# Calculated Fermi velocity and degree of spin polarisation near the Fermi level for crystals of four elements

Below are the Fermi velocity and degree of spin polarisation near the Fermi level of 13 crystals of four elements. Each value comes from a PBEsol calculation carried out in GPAW 26.7.0.

```
crystal   structure  mean Fermi velocity (×10⁵ m/s)  degree of spin polarisation (%)
CuAgRhRu      F-43m                            2.27                               25
CdCoIrSi       P4mm                            3.96                                6
AlCoAgRu      F-43m                            2.54                               55
AlFeCoNi       P4mm                            2.37                               59
HfFeCoNi       Pmm2                            2.26                               66
FeNiSbBr       P3m1                            1.79                               64
AlCoCuIr       P3m1                            2.33                                3
CdFeNiPb       P4mm                            2.79                               59
VSiSnC         P3m1                            2.37                               35
MnCdFePb       P4mm                            2.68                               62
MnSnBiN        P3m1                            3.59                                1
MnFeCoGe      F-43m                            1.61                               91
FeCoPtRh       Pmmm                            2.90                                1
```

At 3.96 ×10⁵ m/s, the Fermi velocity of CdCoIrSi is the highest in the table. At the other end stands MnFeCoGe, whose Fermi velocity of 1.61 ×10⁵ m/s is the lowest. The Fermi velocity and the degree of spin polarisation near the Fermi level largely run against each other: a higher Fermi velocity usually comes with a lower degree of spin polarisation near the Fermi level. One exception is CdFeNiPb, which has a higher Fermi velocity than AlCoCuIr (2.79 ×10⁵ m/s against 2.33 ×10⁵ m/s) but a higher degree of spin polarisation near the Fermi level (59 % against 3 %). The same departure appears when MnCdFePb is set against CuAgRhRu, since MnCdFePb has the higher Fermi velocity of the two (2.68 ×10⁵ m/s versus 2.27 ×10⁵ m/s) while its degree of spin polarisation near the Fermi level is higher, at 62 % as opposed to 25 %. A mean Fermi velocity of 3.14 ×10⁵ m/s belongs to the 3 crystals that contain cadmium, and one of 2.40 ×10⁵ m/s to all the others.